Films that contain arsenic: electron affinity, surface energy and minimum direct gap

The table lists the electron affinity, surface energy and minimum direct gap of 15 films that contain arsenic. All values were calculated with r2SCAN in the unnamed plane-wave code.

```
crystal	crystal structure	film	electron affinity (eV)	surface energy (J/m²)	minimum direct gap (eV)
AlGaAsP(010)	Cm	5.9 Å	4.92	0.92	0.70
BeSnAs2(110)	I-42d	15.8 Å	4.52	0.85	0.96
Ga2In3As5(100)	Imm2	6.3 Å	4.47	0.65	0.91
In2SbAs(110)	I-42d	6.7 Å	4.40	0.53	0.79
ZnInAsTe(11-20)	R3m	6.4 Å	4.23	0.49	1.06
CuGeAsSe(11-20)	R3m	3.9 Å	4.20	0.44	1.17
InBiSbAs(11-20)	R3m	4.1 Å	4.15	0.16	0.56
Ga2InAs3(100)	I-4m2	10.4 Å	3.97	0.65	1.11
In4AsP3(11-20)	P3m1	10.5 Å	3.93	0.60	1.51
AlGaBAs3(11-20)	P3m1	3.8 Å	3.81	0.48	1.95
Al4GaAs5(010)	Cm	4.0 Å	3.61	0.66	2.42
BAsO4(100)	I-4	4.6 Å	3.37	1.66	3.44
CuPbAsO4(010)	P-1	11.4 Å	3.36	0.31	2.30
KNa2AsO4(100)	I-42m	11.5 Å	2.61	0.58	3.96
BaMg2As2(11-20)	P-3m1	13.4 Å	2.46	0.75	1.75
```

No crystal in the table has a minimum direct gap above that of KNa2AsO4(100), which is 3.96 eV. None has a minimum direct gap below that of InBiSbAs(11-20), which is 0.56 eV. As a rule, a larger electron affinity goes with a smaller minimum direct gap in this table.

Compare BeSnAs2(110) with InBiSbAs(11-20). The electron affinity is larger for BeSnAs2(110) (4.52 eV against 4.15 eV). The minimum direct gap is larger for BeSnAs2(110) (0.96 eV against 0.56 eV). This runs against the tendency. Of the crystals in the table, 3 contain oxygen. For these, the minimum direct gap averages 3.23 eV. For the rest, it averages 1.24 eV.